## Band gap, volume per atom, density and maximum zone-centre phonon frequency without LO shift for a set of crystals that contain sulfur

The following table collects calculated values of the band gap, volume per atom, density and maximum zone-centre phonon frequency without LO shift for 9 crystals that contain sulfur. Each value was obtained with PBEsol, as implemented in the unnamed plane-wave code.

```json
[
  {"crystal": "Be2InCuS4", "structure": "I-42m", "band gap (eV)": 1.6, "volume per atom (Å³)": 17.2, "density (g/cm³)": 3.907, "max. phonon at Γ, no LO shift (cm⁻¹)": 549.49},
  {"crystal": "TiS2", "structure": "Pca2_1", "band gap (eV)": 0.2, "volume per atom (Å³)": 16.7, "density (g/cm³)": 3.706, "max. phonon at Γ, no LO shift (cm⁻¹)": 406.57},
  {"crystal": "Zn3CdS4", "structure": "P3m1", "band gap (eV)": 1.5, "volume per atom (Å³)": 20.5, "density (g/cm³)": 4.424, "max. phonon at Γ, no LO shift (cm⁻¹)": 341.44},
  {"crystal": "Hg3SeS2", "structure": "Imm2", "band gap (eV)": 0.0, "volume per atom (Å³)": 26.5, "density (g/cm³)": 7.790, "max. phonon at Γ, no LO shift (cm⁻¹)": 272.30},
  {"crystal": "ZnS", "structure": "zinc blende", "band gap (eV)": 2.1, "volume per atom (Å³)": 19.2, "density (g/cm³)": 4.211, "max. phonon at Γ, no LO shift (cm⁻¹)": 278.74},
  {"crystal": "ZnS", "structure": "rock salt", "band gap (eV)": 0.0, "volume per atom (Å³)": 15.8, "density (g/cm³)": 5.122, "max. phonon at Γ, no LO shift (cm⁻¹)": 108.92},
  {"crystal": "ZnBe3SeS3", "structure": "R3m", "band gap (eV)": 1.4, "volume per atom (Å³)": 16.1, "density (g/cm³)": 3.452, "max. phonon at Γ, no LO shift (cm⁻¹)": 614.82},
  {"crystal": "Sc2SeS", "structure": "R-3m", "band gap (eV)": 0.0, "volume per atom (Å³)": 18.3, "density (g/cm³)": 4.547, "max. phonon at Γ, no LO shift (cm⁻¹)": 354.63},
  {"crystal": "InS", "structure": "I4/mcm", "band gap (eV)": 0.0, "volume per atom (Å³)": 24.1, "density (g/cm³)": 5.058, "max. phonon at Γ, no LO shift (cm⁻¹)": 332.12}
]
```

The density ranges from 3.452 g/cm³ for ZnBe3SeS3 to 7.790 g/cm³ for Hg3SeS2. Where the density is higher, the maximum zone-centre phonon frequency without LO shift is mostly lower. The tendency does not hold for Sc2SeS and ZnS (zinc blende). Of the two, Sc2SeS has the higher density, at 4.547 g/cm³ compared with 4.211 g/cm³. Its maximum zone-centre phonon frequency without LO shift, however, is higher: 354.63 cm⁻¹ compared with 278.74 cm⁻¹. ZnS (rock salt) and InS have nearly the same density, at 5.122 g/cm³ and 5.058 g/cm³. Their maximum zone-centre phonon frequencies without LO shift, however, differ clearly: 108.92 cm⁻¹ and 332.12 cm⁻¹. Band gaps calculated with PBEsol are usually smaller than measured ones.